Table of Grüneisen parameter and Young's modulus, crystals of four elements

Calculated values (PET-OMAD-S, UPET) of the Grüneisen parameter and Young's modulus are tabulated for 16 crystals of four elements.

```
crystal	Grüneisen parameter at 300 K	Young's modulus (GPa)
AlIn2AsP2 (I-4m2)	0.5	79.6
ZnCdTeSe (Pmm2)	0.7	49.0
AlB2SbP2 (P3m1)	0.8	154.7
MgSnB2O6 (R-3)	1.1	218.2
InBAsN (R3m)	1.4	156.0
K2MgZnF6 (Fm-3m)	1.4	101.3
Hf2SiGeS2 (P-4m2)	1.5	201.1
ZrHf3Ni4Sn4 (P-43m)	1.5	177.6
SrLaCu4Si4 (Cmmm)	1.6	154.8
Mg2AgPdSb2 (P-4m2)	1.8	68.7
ScZrNi4Si4 (Cmmm)	1.8	170.1
TaNbRuW (F-43m)	1.9	264.0
NbNiRuSi2 (I-4m2)	1.9	189.5
Mg4AgAu3Sb4 (P-43m)	2.1	55.5
Al3PtRhIr (P4mm)	2.2	199.2
Al3NiPtRh (P4mm)	2.4	153.2
```

Al3NiPtRh has the largest Grüneisen parameter (2.4) and AlIn2AsP2 the smallest Grüneisen parameter (0.5). The Young's modulus does not follow the Grüneisen parameter in any clear way here. The 3 crystals that contain boron have a mean Grüneisen parameter of 1.1, the others one of 1.6.